**Work function and density of states near the Fermi level for films that contain silicon**

For 19 films that contain silicon, the work function and density of states near the Fermi level were calculated in VASP at the PBEsol level and are listed in the table. Structures come from an earlier relaxation with PBE.

```
crystal            crystal structure                    film  work function (eV)  DOS within 0.2 eV of the Fermi level (states/eV per atom)
PdPtSi(110)             half-Heusler                  10.1 Å               5.134                                                      0.398
CoPtSi4(11-20)                  R-3m                   7.8 Å               5.088                                                      0.423
AlCo2Si2(0001)                 P-3m1                  13.9 Å               5.014                                                      0.282
CoNiSi4(101)                  P4/mmm                  12.4 Å               4.957                                                      0.274
PtSi(010)                          –  7 Å, Pt at the surface               4.954                                                      0.380
NiPdSi(110)             half-Heusler                   9.8 Å               4.951                                                      0.488
Ni2Si(110)              antifluorite                  16.9 Å               4.923                                                      0.577
TaPtWSi2Ge(100)                    –  8 Å, Pt at the surface               4.871                                                      0.670
Pt2SiGe(100)                    Pmma                   9.9 Å               4.868                                                      0.184
NiPtSiGe(010)                 P2_1/m                   5.4 Å               4.769                                                      0.580
NiSi2(110)                  fluorite                  17.3 Å               4.728                                                      0.306
TiVCo2Si2(010)                P2_1/m                   3.6 Å               4.714                                                      0.929
NiSi(001)                      P2_13                   6.8 Å               4.684                                                      0.388
Si4Ge2SnC3(11-20)                R3m                   7.0 Å               4.597                                                      0.211
TiSi2(001)                      Cmcm                   9.0 Å               4.572                                                      0.367
LuRu2Si2(100)                 I4/mmm                   8.3 Å               4.551                                                      0.700
YPt2Si2(100)                  P4/nmm                   4.2 Å               4.399                                                      0.573
Si3SnC2(11-20)                  P3m1                   7.0 Å               4.384                                                      0.179
ZrTiSi2(010)                  P2_1/m                   3.7 Å               4.093                                                      0.755
```

We see no clear link between the density of states near the Fermi level and the work function among these crystals. The mean density of states near the Fermi level is 0.684 states/eV per atom for the 3 crystals that contain titanium and 0.413 states/eV per atom for all others. TiVCo2Si2(010) has the highest density of states near the Fermi level, at 0.929 states/eV per atom. Si3SnC2(11-20) has the lowest, at 0.179 states/eV per atom.